For 7 crystals that contain niobium, we report the volume per atom and density as obtained from calculations with PBEsol+D4, run in GPAW. Unlike the other columns, the mean atomic mass is not calculated in these runs. It is derived from the formula alone.

\begin{tabular}{lrrr}
\hline
crystal & mean atomic mass (u) & volume per atom (Å³) & density (g/cm³) \\
\hline
NbB2 (P6/mmm) & 38.2 & 8.94 & 7.1 \\
SrNbO3 (cubic perovskite) & 45.7 & 12.80 & 5.9 \\
NbRu3 (Cu3Au type) & 99.0 & 14.09 & 11.7 \\
NbRh (P4/mmm) & 97.9 & 15.14 & 10.7 \\
NbW (Cmmm) & 138.4 & 16.21 & 14.2 \\
Nb3Sn (Pm-3n) & 99.4 & 17.84 & 9.2 \\
Nb3In (Pm-3n) & 98.4 & 17.89 & 9.1 \\
\hline
\end{tabular}

The volume per atom is largest for Nb3In, with 17.89 Å³, and smallest for NbB2, with 8.94 Å³. The mean atomic masses and volumes per atom in the table broadly rise together, so that a crystal with a higher mean atomic mass usually also has a larger volume per atom. An example that runs the other way is NbW, whose mean atomic mass of 138.4 u is higher than the 98.4 u of Nb3In, while its volume per atom, 16.21 Å³, is smaller than the 17.89 Å³ found for Nb3In.